Table of mean nearest-neighbour distance, surface energy and band gap for films that contain magnesium

The table holds the mean nearest-neighbour distance, surface energy and band gap of 7 films that contain magnesium. All values are my own calculations with r2SCAN, run in the unnamed plane-wave code.

| crystal | crystal structure | film | mean nearest-neighbour distance (Å) | surface energy (J/m²) | band gap (eV) |
|---|---|---|---|---|---|
| Mg2TaN3(010) | C2/m | 4.6 Å | 2.07 | 3.8 | 0.00 |
| MgO(110) | rock salt | 14.9 Å | 2.06 | 2.5 | 2.75 |
| Mg3N2(10-10) | P6_3/mmc | 12.0 Å | 2.05 | 1.4 | 0.64 |
| MgSc(110) | CsCl type | 15.1 Å | 3.09 | 1.2 | 0.00 |
| MgNiO3(0001) | R-3 | 18.0 Å | 1.88 | 1.0 | 1.15 |
| MgVO3(010) | Cmcm | 10.1 Å | 1.82 | 0.9 | 1.59 |
| Mg2ZnSi2(001) | P2/c | 6.7 Å | 2.58 | 0.8 | 0.00 |

The largest mean nearest-neighbour distance here belongs to MgSc(110), at 3.09 Å. At the other end is MgVO3(010), with 1.82 Å. As a rule, a larger mean nearest-neighbour distance goes with a smaller band gap in this table. An exception I find is MgO(110), whose mean nearest-neighbour distance (2.06 Å) is larger than that of MgNiO3(0001) (1.88 Å) while its band gap (2.75 eV) is larger than that of MgNiO3(0001) (1.15 eV). The mean nearest-neighbour distance hardly differs between MgO(110) (2.06 Å) and Mg3N2(10-10) (2.05 Å), while the band gap does, 2.75 eV against 0.64 eV.